The following 11 films that contain aluminium were calculated with HSEsol, using VASP 6.6.1. For each crystal the table shows the minimum direct gap and ionisation energy. Structural relaxation was done beforehand with PBE.

| crystal | crystal structure | film | minimum direct gap (eV) | ionisation energy (eV) |
|---|---|---|---|---|
| AlGa2Sb3(100) | Imm2 | 6.6 Å | 1.1 | 5.2 |
| Al2CS(11-20) | R3m | 13.8 Å | 1.6 | 5.3 |
| Al4SbAs2P(11-20) | R3m | 10.2 Å | 1.4 | 5.5 |
| Al2GaSbAs2(11-20) | P3m1 | 8.4 Å | 1.9 | 5.5 |
| GaAlAs2(11-20) | R3m | 4.1 Å | 2.5 | 5.9 |
| Al5As4P(11-20) | R3m | 8.0 Å | 2.1 | 5.9 |
| AlGaPN(11-20) | R3m | 7.1 Å | 1.8 | 5.9 |
| Al2PN(11-20) | P3m1 | 5.2 Å | 2.4 | 5.9 |
| Al3As2P(11-20) | P3m1 | 8.0 Å | 2.1 | 6.0 |
| Al5As3P2(11-20) | R3m | 8.0 Å | 2.1 | 6.0 |
| AlP(110) | zinc blende | 7.8 Å | 2.5 | 6.3 |

The 3 crystals that contain antimony have a mean minimum direct gap of 1.5 eV, compared with 2.1 eV for the others. The ionisation energy and the minimum direct gap tend to go together in this table: a higher ionisation energy usually comes with a larger minimum direct gap. The trend does not hold for Al3As2P(11-20) and GaAlAs2(11-20). The ionisation energy is 6.0 eV for Al3As2P(11-20) and 5.9 eV for GaAlAs2(11-20), while the minimum direct gap is 2.1 eV and 2.5 eV respectively, so the minimum direct gap of Al3As2P(11-20) is smaller. Likewise, Al5As3P2(11-20) has a higher ionisation energy than Al2PN(11-20) (6.0 eV and 5.9 eV), but its minimum direct gap is smaller than that of Al2PN(11-20): 2.1 eV for Al5As3P2(11-20) compared with 2.4 eV for Al2PN(11-20).